We ran PET-MAD-S 1.6 calculations in UPET 0.3.1 for 11 films that contain tellurium. The table gives the resulting surface energy and mean nearest-neighbour distance for each of them.

```
crystal           crystal structure    film  surface energy (J/m²)  mean nearest-neighbour distance (Å)
In2TeC(11-20)                   R3m   5.9 Å                  0.667                               2.3265
BeTe(11-20)                wurtzite   4.0 Å                  0.350                               2.3612
PtReTe2S2(110)                 Imm2  15.3 Å                  0.462                               2.4320
Zn5Te4Se(100)                   I-4   9.5 Å                  0.632                               2.4856
PtTe(10-11)                    R-3m  13.5 Å                  0.805                               2.5918
ZnCdTe2(11-20)                 P3m1   9.0 Å                  0.242                               2.6544
Hg5Te3Se2(11-20)                R3m   6.9 Å                  0.203                               2.7037
SnPb2TeSe2(010)                Imm2   6.2 Å                  0.116                               2.8237
GaSnTe2(110)                 P4/mmm  15.2 Å                  0.228                               2.9700
SnPb4Te5(11-20)                R-3m   4.5 Å                  0.216                               3.0068
Cs2Te(001)                     Pnma  11.4 Å                  0.193                               3.6922
```

Cs2Te(001) has the largest mean nearest-neighbour distance of all entries (3.6922 Å), while In2TeC(11-20) has the smallest (2.3265 Å). The mean nearest-neighbour distance and the surface energy tend to move in opposite directions: where the mean nearest-neighbour distance is larger, the surface energy is usually lower. An exception: PtTe(10-11) has a mean nearest-neighbour distance of 2.5918 Å and BeTe(11-20) one of 2.3612 Å, so the mean nearest-neighbour distance of PtTe(10-11) is larger. Even so, the surface energy of PtTe(10-11) (0.805 J/m²) is higher than that of BeTe(11-20) (0.350 J/m²).